### Computed mean nearest-neighbour distance and surface energy for films with (100) faces that contain tellurium

We calculated the mean nearest-neighbour distance and surface energy of 18 films with (100) faces that contain tellurium with PET-OMAD-S, using UPET, and list them in the following table.

| crystal | crystal structure | film | mean nearest-neighbour distance (Å) | surface energy (J/m²) |
|---|---|---|---|---|
| Hg3Te2Se(100) | I-4m2 | 9.1 Å | 2.689 | 0.1 |
| Nb2Te3(100) | C2/m | 18.6 Å | 2.770 | 0.2 |
| Sc2GeTe2Se2(100) | Imm2 | 5.7 Å | 2.608 | 0.2 |
| Sn2Pb3Te4Se(100) | I4mm | 4.5 Å | 2.950 | 0.2 |
| GaInTeS(100) | Pmn2_1 | 8.2 Å | 2.573 | 0.2 |
| Zn4CdTe5(100) | I-4m2 | 4.4 Å | 2.584 | 0.3 |
| MgZn2Te2Se(100) | Imm2 | 4.3 Å | 2.494 | 0.3 |
| KAgTe(100) | P4/nmm | 14.2 Å | 2.982 | 0.3 |
| GeSn4Te5(100) | I4 | 14.7 Å | 2.933 | 0.3 |
| Zn5TeSe2S2(100) | Imm2 | 4.0 Å | 2.321 | 0.3 |
| Tl2SnPbTe4(100) | C2/m | 7.4 Å | 3.024 | 0.4 |
| Te(100) | Cmmm | 9.0 Å | 3.098 | 0.4 |
| NbBiTe4(100) | Pmn2_1 | 5.7 Å | 2.747 | 0.4 |
| Sn3TeSe2(100) | Immm | 6.5 Å | 2.884 | 0.5 |
| FeTeSe(100) | Pmn2_1 | 3.8 Å | 2.299 | 0.9 |
| RuTeSe(100) | Pmn2_1 | 9.9 Å | 2.441 | 1.2 |
| ZrSiTe(100) | P4/nmm | 9.3 Å | 2.723 | 1.5 |
| RuTe2(100) | Pnnm | 8.0 Å | 2.550 | 1.5 |

Knowing the surface energy of a crystal here says little about its mean nearest-neighbour distance. Of all entries, Te(100) has the largest mean nearest-neighbour distance, at 3.098 Å, and FeTeSe(100) the smallest mean nearest-neighbour distance, at 2.299 Å.